# Computed birefringence, volume per atom and refractive index of crystals that contain oxygen

This table holds birefringence, volume per atom and refractive index of 9 crystals that contain oxygen. None of it is measured. I calculated everything with SOGGA in VASP 6.6.1.

| crystal | structure | birefringence, extraordinary less ordinary index | volume per atom (Å³) | long-wavelength refractive index |
|---|---|---|---|---|
| SiO2 | rutile | 0.047 | 7.833 | 1.9 |
| Al2O3 | R-3c | -0.011 | 8.535 | 1.8 |
| HfSiO4 | I4_1md | 0.067 | 10.080 | 2.1 |
| ZrHfSiGeO8 | I-4m2 | 0.084 | 11.168 | 2.1 |
| LiTaO3 | cubic perovskite | 0.000 | 12.113 | 2.3 |
| TaAgO3 | cubic perovskite | 0.000 | 12.308 | 2.6 |
| Y3AlO6 | R3 | -0.057 | 12.388 | 2.1 |
| SrTiO3 | R-3 | -0.211 | 12.975 | 2.2 |
| Y2O3 | R-3c | -0.058 | 14.188 | 2.1 |

The volume per atom ranges from 7.833 Å³ for SiO2 to 14.188 Å³ for Y2O3. A higher birefringence tends to go with a smaller volume per atom, though not in every case. Compare ZrHfSiGeO8 and SiO2. The birefringence of ZrHfSiGeO8 is higher (0.084 against 0.047), but its volume per atom, 11.168 Å³, is larger than that of SiO2, 7.833 Å³.